# A look at the density and volume per atom of crystals with the zinc-blende structure

For this comparison I took 14 crystals with the zinc-blende structure and calculated their density and volume per atom with PBEsol+D3, using SIESTA 5.4.2. No calculation lies behind the mean atomic mass. The formula fixes it.

```
crystal	mean atomic mass (u)	density (g/cm³)	volume per atom (Å³)
ZnO	40.69	5.776	11.697
InN	64.41	6.810	15.707
MgSe	51.64	3.304	25.949
AlSb	74.37	4.229	29.204
BN	12.41	3.493	5.899
CuI	95.22	6.212	25.454
AlAs	50.95	3.691	22.923
InP	72.90	4.759	25.434
GaSb	95.74	5.562	28.584
SiC	20.05	3.196	10.416
CdSe	95.69	5.767	27.552
GaAs	72.32	5.292	22.693
CdS	72.23	4.943	24.267
CdO	64.20	6.572	16.224
```

- I see a general tendency for the volume per atom to be larger when the mean atomic mass is higher. It is a tendency, not a law.
- GaAs and MgSe break the pattern. With 72.32 u, GaAs has the higher mean atomic mass (against 51.64 u for MgSe), while its volume per atom of 22.693 Å³ is smaller than the 25.949 Å³ of MgSe.
- Of all the crystals in the table, AlSb has the largest volume per atom, 29.204 Å³. The smallest volume per atom, 5.899 Å³, belongs to BN.